Films that contain tellurium: ionisation energy, electron affinity and band gap

The data set covers 15 films that contain tellurium. Their ionisation energy, electron affinity and band gap are computed values, from PW91 calculations run in VASP. Geometry relaxation was done separately with PBEsol, and the resulting structures were used as they stood.

| crystal | crystal structure | film | ionisation energy (eV) | electron affinity (eV) | band gap (eV) |
|---|---|---|---|---|---|
| AgInTe2(11-20) | R3m | 6.9 Å | 5.05 | 4.65 | 0.397 |
| Hg3Te2Se(11-20) | P3m1 | 9.0 Å | 5.02 | 4.43 | 0.594 |
| Ge2SnTe2Se(010) | Cm | 10.4 Å | 4.58 | 4.16 | 0.420 |
| Ge2Sb2Te5(010) | Cm | 12.0 Å | 4.54 | 4.12 | 0.420 |
| SnPb4TeSe4(11-20) | R3m | 6.5 Å | 4.46 | 4.02 | 0.433 |
| SnPbTeS(11-20) | R3m | 6.5 Å | 4.39 | 4.02 | 0.369 |
| Lu2Tl5Bi3Te10(11-20) | – | 11 Å, Lu at the surface | 4.47 | 4.01 | 0.462 |
| CdHgTeS(11-20) | P3m1 | 6.5 Å | 5.48 | 3.99 | 1.496 |
| HgZnTe2(11-20) | R3m | 8.9 Å | 5.09 | 3.96 | 1.129 |
| Pb3TeSeS(11-20) | P3m1 | 10.9 Å | 4.58 | 3.96 | 0.626 |
| Sn2TeS(11-20) | R-3m | 8.5 Å | 4.52 | 3.86 | 0.664 |
| ZnTe(110) | zinc blende | 6.4 Å | 5.22 | 3.73 | 1.488 |
| MgZnTe2(11-20) | R3m | 6.6 Å | 5.46 | 3.59 | 1.865 |
| ZnCdTe2(110) | I-42d | 4.5 Å | 5.40 | 3.24 | 2.159 |
| SrTe(110) | rock salt | 7.0 Å | 3.80 | 2.78 | 1.018 |

Across the set, electron affinity ranges from 2.78 eV for SrTe(110) to 4.65 eV for AgInTe2(11-20). As a rule, though not without exception, a larger electron affinity is accompanied by a smaller band gap in this set. Hg3Te2Se(11-20) and SnPbTeS(11-20) go against this tendency. The electron affinity of Hg3Te2Se(11-20) is larger (4.43 eV compared with 4.02 eV), but its band gap, at 0.594 eV, is larger than the 0.369 eV of SnPbTeS(11-20). For SnPbTeS(11-20) and HgZnTe2(11-20), the electron affinity is much the same, 4.02 eV as against 3.96 eV. The band gap is not: 0.369 eV for SnPbTeS(11-20) and 1.129 eV for HgZnTe2(11-20).